This table gathers calculated values of the c-axis product of resistivity and mean free path, elastic constant C11 and elastic constant C13 for 8 crystals that contain carbon. All of them come from PBEsol calculations run in VASP.

```
crystal,structure,c-axis product of resistivity and mean free path (×10⁻¹⁶ Ω m²),C11 (GPa),C13 (GPa)
TiNb2C3,P-3m1,8.70,582.29,178.0
TaVC2,P-6m2,5.83,576.40,218.8
HfMo2C3,P-3m1,11.09,557.09,243.4
Ti3CN2,P-3m1,7.49,553.30,164.8
WMoC,P3m1,6.19,531.28,235.1
HfTi2CN2,P-3m1,13.15,504.98,164.1
Ta2VWC2,P3m1,12.75,497.24,157.8
Zr2HfC3,I4/mmm,32.36,470.54,106.2
```

Comparing the columns shows that a smaller c-axis product of resistivity and mean free path mostly accompanies a higher elastic constant C11, even if the pattern has exceptions. One exception is TiNb2C3 compared with WMoC. Although the elastic constant C11 of TiNb2C3 is higher, at 582.29 GPa against 531.28 GPa, its c-axis product of resistivity and mean free path of 8.70 ×10⁻¹⁶ Ω m² is larger than the 6.19 ×10⁻¹⁶ Ω m² of WMoC. If the crystals that contain hafnium are taken separately, their 3 values of c-axis product of resistivity and mean free path average 18.87 ×10⁻¹⁶ Ω m², whereas the others average 8.19 ×10⁻¹⁶ Ω m². Looking at the c-axis product of resistivity and mean free path column, Zr2HfC3 stands at the top with 32.36 ×10⁻¹⁶ Ω m², whereas TaVC2, at 5.83 ×10⁻¹⁶ Ω m², has the smallest c-axis product of resistivity and mean free path of the table.